**Table of crystals that contain lithium with elastic constant C12 and volume per atom**

The table lists elastic constant C12 and volume per atom for 16 crystals that contain lithium. I calculated all values with PET-MAD-S 1.6 in UPET 0.3.1. I cannot tell from these calculations whether every crystal here can be made. Some of them exist only on paper.

| crystal | structure | C12 (GPa) | volume per atom (Å³) |
|---|---|---|---|
| NaLiV2O4 | P-3m1 | 128.4 | 8.773 |
| Na2Li3F5 | I4/mmm | 38.5 | 9.955 |
| KLi2BN2 | I4/mmm | 52.6 | 11.643 |
| NaLiVBiO6 | R3 | 84.8 | 11.848 |
| Li2TaNbN2Cl2 | P-6m2 | 110.7 | 13.158 |
| Li2AlAg | Heusler | 39.4 | 15.317 |
| Li3Au | Fm-3m | 35.5 | 15.318 |
| LiCu3Sn2 | P-3m1 | 68.1 | 17.940 |
| LiIn2Cu | F-43m | 61.5 | 18.342 |
| LiCu4As2P | P4/mmm | 40.2 | 18.849 |
| LiMg | CsCl type | 22.4 | 20.180 |
| LiMgHg | half-Heusler | 34.3 | 20.880 |
| LiZnSb | half-Heusler | 28.3 | 21.150 |
| Li2Pb | antifluorite | 22.4 | 23.822 |
| Li2CdSiSe4 | I-4 | 23.7 | 24.255 |
| Li2WGeTe6 | R3 | 25.3 | 26.553 |

The volume per atom is largest for Li2WGeTe6, with 26.553 Å³, and smallest for NaLiV2O4, with 8.773 Å³. A larger volume per atom tends to go with a lower elastic constant C12, though not in every case. LiCu3Sn2 and Na2Li3F5 go against this. LiCu3Sn2 has the larger volume per atom (17.940 Å³ against 9.955 Å³), yet its elastic constant C12 is higher: 68.1 GPa against 38.5 GPa. Crystals that contain sodium (3 of them) show a mean volume per atom of 10.192 Å³. The others show 19.031 Å³.